### Point defects in crystals that contain oxygen: calculated change in volume per atom and distance to the site's neighbours

The change in volume per atom and distance to the site's neighbours of 15 point defects in crystals that contain oxygen have been calculated with N12, using VASP. The results are collected in the following table.

```
crystal      crystal structure                      defect  change in volume (%)  mean distance to neighbours (Å)
ZrSiO4                I4_1/amd  Bi-doped, cell of 48 atoms                   3.8                             2.03
BaNiO3                  P6_3mc  Pt-doped, cell of 30 atoms                   3.0                             2.00
BaSrCa2Sb2O               I4mm   S-doped, cell of 35 atoms                   2.9                             2.68
InAgO2                    R-3m  Hg-doped, cell of 28 atoms                   1.5                             2.34
Ca3SiO                    Imma  Bi-doped, cell of 40 atoms                   1.3                             3.37
AlAgO2                P6_3/mmc  Ga-doped, cell of 32 atoms                   1.2                             1.97
WO3                     P6/mmm                    11.1% Ti                   0.5                             1.92
In2O3                     R-3c                    3.57% Au                   0.2                             2.22
Ba2NbFeO6                Fm-3m  Ta-doped, cell of 40 atoms                   0.0                             1.98
LiNbO3                     R3c                    12.5% Ru                  -0.2                             2.09
LaAlO3                    R-3c  Lu-doped, cell of 40 atoms                  -0.8                             2.61
CoPdO2                    R-3m                      25% Fe                  -1.0                             1.88
TaInO4                    P2/c  Zn-doped, cell of 24 atoms                  -1.0                             2.13
Ca3SnO                   Pm-3m  Si-doped, cell of 40 atoms                  -1.2                             3.31
PbO2                      Pa-3  Sb-doped, cell of 24 atoms                  -1.2                             2.02
```

Although Pt-doped BaNiO3 and Ta-doped Ba2NbFeO6 have almost equal distances to the site's neighbours (2.00 Å and 1.98 Å), their changes in volume per atom are clearly different, at 3.0 % and 0.0 %. The values show no evident connection between the distance to the site's neighbours and the change in volume per atom. The 3 crystals that contain barium have a mean change in volume per atom of 2.0 %. For the others, the mean is 0.3 %.